In the table that follows, 13 crystals of space group Pmm2 that contain oxygen are listed together with their band gap, volume per atom and formation energy, as calculated with PBEsol in the unnamed plane-wave code.

```
crystal        band gap (eV)  volume per atom (Å³)  formation energy (eV/atom)
Cr3MoO12               0.000                  13.7                       −1.61
Zn3CdO4                0.198                  12.7                       −1.33
K2NbSbO6               0.683                  12.6                       −2.09
Ca2ZnCdO4              1.825                  12.4                       −2.10
ZrTi2Pb3O9             2.055                  13.3                       −2.42
SrHfTiPbO6             2.401                  13.2                       −2.89
ScTaPb2O6              2.447                  13.5                       −2.40
ZrHf2SnO8              2.552                  11.2                       −3.03
BaZr2SnO6              2.780                  14.5                       −2.93
Sr4ZrHfTi2O12          2.803                  13.1                       −3.29
BaZr2GeO6              3.105                  14.3                       −2.87
BaZr2PbO6              3.364                  14.5                       −2.95
ZrHf3O8                4.382                  11.0                       −3.51
```

In general, a higher formation energy is accompanied by a smaller band gap, although the relation is not strict. An exception is provided by BaZr2GeO6 and ZrHf2SnO8. The formation energy is higher for BaZr2GeO6, at −2.87 eV/atom compared with −3.03 eV/atom, yet the band gap of BaZr2GeO6 is larger, at 3.105 eV compared with 2.552 eV.

In the series BaZr2GeO6 −2.87 eV/atom, BaZr2SnO6 −2.93 eV/atom, BaZr2PbO6 −2.95 eV/atom, in which a single element is replaced by the next one down its group, the formation energy falls at each step. Of the crystals listed, 7 contain zirconium. Their mean formation energy is −3.00 eV/atom, against −2.07 eV/atom for the others. The formation energy ranges from −3.51 eV/atom for ZrHf3O8 to −1.33 eV/atom for Zn3CdO4.